Here you find calculated electronic permittivity and band gap for 6 crystals that contain fluorine. The method is r2SCAN, and the program is the unnamed code. We did not relax the structures with the same method. The relaxation was done before, with PBEsol. No calculation is needed for the mean atomic mass. The formula gives it.

```
crystal	structure	electronic relative permittivity	mean atomic mass (u)	band gap (eV)
RbKBi2F8	P2/m	2.566	58	5.223
CaF2	P4/mmm	2.232	26	5.808
CaF2	rutile	2.029	26	7.649
CaF2	fluorite	2.199	26	8.094
CaF2	Pnma	2.332	26	8.800
Na2ClF	R-3m	2.190	25	4.995
```

The band gap does not tell you much about the mean atomic mass here. We see no clear trend. CaF2 (Pnma) has the largest band gap in the table, with 8.800 eV. Na2ClF has the smallest band gap, with 4.995 eV.